The table lists the density, density of states near the Fermi level, volume per atom and formation energy of 13 crystals that contain copper, calculated with LAK in VASP.

| crystal | structure | density (g/cm³) | DOS within 0.2 eV of the Fermi level (states/eV per atom) | volume per atom (Å³) | formation energy (eV/atom) |
|---|---|---|---|---|---|
| CuIr | R-3m | 15.6 | 1.17 | 13.62 | 0.0473 |
| NbCu2Pt | P4/mmm | 11.4 | 1.02 | 15.06 | −0.0593 |
| TiCu2AgW | I4mm | 10.1 | 0.85 | 15.28 | 0.3254 |
| Hf2Cu | I4/mmm | 12.0 | 0.42 | 19.36 | −0.1290 |
| AlNiCu2 | F-43m | 7.3 | 0.40 | 12.18 | −0.2277 |
| Cu3Pt | Cu3Au type | 12.2 | 0.39 | 13.17 | −0.1951 |
| Cu3Pd | Cu3Au type | 9.3 | 0.35 | 13.26 | −0.1032 |
| CaCu2Ge2 | I4/mmm | 5.8 | 0.31 | 17.94 | −0.3304 |
| Cu3Au | Cu3Au type | 11.6 | 0.31 | 13.86 | −0.0379 |
| LiCu | CsCl type | 4.5 | 0.30 | 12.95 | 0.0565 |
| Al3Cu | P4/mmm | 4.1 | 0.28 | 14.79 | −0.0771 |
| AlCu3 | Pmmm | 7.1 | 0.27 | 12.71 | −0.1341 |
| AlCuTe2 | R3m | 5.0 | 0.06 | 28.98 | −0.3399 |

CuIr shows the highest density of states near the Fermi level, 1.17 states/eV per atom. At the other end, AlCuTe2 has the lowest density of states near the Fermi level, 0.06 states/eV per atom. A higher density of states near the Fermi level generally goes with a higher density, although not in every case. The tendency does not hold for AlNiCu2 and Cu3Au. Although AlNiCu2 has a higher density of states near the Fermi level, 0.40 states/eV per atom compared with 0.31 states/eV per atom, its density of 7.3 g/cm³ is lower than the 11.6 g/cm³ of Cu3Au.